## Band gap and density calculated for crystals of space group R-3m

VASP calculations at the r2SCAN level were carried out for 16 crystals of space group R-3m, and the resulting band gap and density are tabulated below.

```
crystal     band gap (eV)  density (g/cm³)
Li2BrCl               6.0              2.9
Cs2LiLuCl6            5.9              3.8
KLaO2                 4.3              4.7
Y4Hf3SnO14            4.2              7.2
SrCaO2                3.9              4.3
Y4HfTi3O14            3.4              5.7
MgHfN2                1.6              8.6
LuTlO2                1.4             10.5
GaAs                  0.5              5.2
TaMoSi2               0.0              8.5
Ta5W2C7               0.0             14.7
MgPt                  0.0             11.4
Zr3N2                 0.0              6.9
WB2                   0.0             12.4
TiGeN2                0.0              5.6
ZrNbN2                0.0              7.8
```

Crystals with a higher density tend to have a smaller band gap. This tendency is not followed by MgHfN2 and TiGeN2. Although MgHfN2 has the higher density (8.6 g/cm³ against 5.6 g/cm³), its band gap is larger (1.6 eV against 0.0 eV). The highest density in the table is found for Ta5W2C7 (14.7 g/cm³), the lowest for Li2BrCl (2.9 g/cm³). Although Y4HfTi3O14 and TiGeN2 have almost equal densities, 5.7 g/cm³ and 5.6 g/cm³, their band gaps are clearly different, at 3.4 eV and 0.0 eV.